Crystals that contain lithium and their calculated effective electron mass and minimum direct gap

Calculations with PW91 in FLEUR MaX-R8.1 supply the effective electron mass and minimum direct gap of 9 crystals that contain lithium, and these values make up the table below. All structures entered the calculations in the form obtained from an earlier relaxation with PBE.

| crystal | structure | electron mass (mₑ) | minimum direct gap (eV) |
|---|---|---|---|
| SrLi4S2Br2 | P4/mmm | 0.7 | 2.67 |
| Li2TaNbO6 | P4/m | 0.5 | 2.41 |
| SrLi4Te2Br2 | P4/mmm | 0.3 | 2.38 |
| LiAgCl2 | Pmn2_1 | 0.4 | 2.38 |
| Li4PH | I4_1/a | 0.4 | 1.69 |
| LiAg3Cl4 | C2/m | 0.3 | 1.47 |
| Li4AsH | I4_1/a | 0.3 | 1.43 |
| LiAg3I4 | C2/m | 0.3 | 1.29 |
| Li3Bi | P6_3/mmc | 0.3 | 0.86 |

Of the crystals in the table, SrLi4S2Br2 has the largest minimum direct gap, at 2.67 eV, and Li3Bi the smallest, at 0.86 eV. A larger minimum direct gap is generally accompanied by a larger effective electron mass in this table. One exception is SrLi4Te2Br2. Its minimum direct gap of 2.38 eV exceeds the 1.69 eV of Li4PH, while its effective electron mass, at 0.3 mₑ, is smaller than that of Li4PH, at 0.4 mₑ. The crystals Li2TaNbO6 and SrLi4Te2Br2 have nearly the same minimum direct gap (2.41 eV and 2.38 eV) but clearly different effective electron masses (0.5 mₑ and 0.3 mₑ).